**Calculated values of minimum direct gap, surface energy and electron affinity for films with (11-20) faces**

For 10 films with (11-20) faces, the table gives the minimum direct gap, surface energy and electron affinity as we calculate them with PBE, using GPAW 26.7.0.

| crystal | crystal structure | film | minimum direct gap (eV) | surface energy (J/m²) | electron affinity (eV) |
|---|---|---|---|---|---|
| AlGaInAs3(11-20) | P3m1 | 6.3 Å | 0.69 | 0.570 | 4.7 |
| In3SbAsP(11-20) | P3m1 | 6.6 Å | 0.71 | 0.438 | 4.4 |
| SnGeSiC(11-20) | P3m1 | 3.7 Å | 0.76 | 0.686 | 4.0 |
| Ca2TeSe(11-20) | R-3m | 6.5 Å | 1.08 | 0.714 | 3.0 |
| GaAgSbCl(11-20) | R3m | 6.5 Å | 1.21 | 0.234 | 4.1 |
| GaAlP2(11-20) | P3m1 | 5.8 Å | 1.46 | 0.786 | 4.6 |
| AlCuO2(11-20) | P6_3/mmc | 5.8 Å | 1.53 | 1.162 | 3.3 |
| K2HCl(11-20) | R-3m | 6.4 Å | 2.86 | 0.262 | 1.1 |
| BaMgC2O6(11-20) | R-3m | 10.2 Å | 3.91 | 0.707 | 2.6 |
| CsMgCl3(11-20) | P6_3/mmc | 11.2 Å | 4.57 | 0.146 | 2.2 |

We see electron affinity and minimum direct gap move in opposite directions in most rows: a crystal with a larger electron affinity usually has a smaller minimum direct gap. The tendency does not hold for GaAlP2(11-20) and SnGeSiC(11-20). Although GaAlP2(11-20) has the larger electron affinity of the two, 4.6 eV against 4.0 eV, its minimum direct gap of 1.46 eV is larger than the 0.76 eV of SnGeSiC(11-20). We split the table into the 3 crystals that contain chlorine and the others. The mean minimum direct gap is 2.88 eV for the first group and 1.45 eV for the second. The minimum direct gap ranges from 0.69 eV for AlGaInAs3(11-20) to 4.57 eV for CsMgCl3(11-20).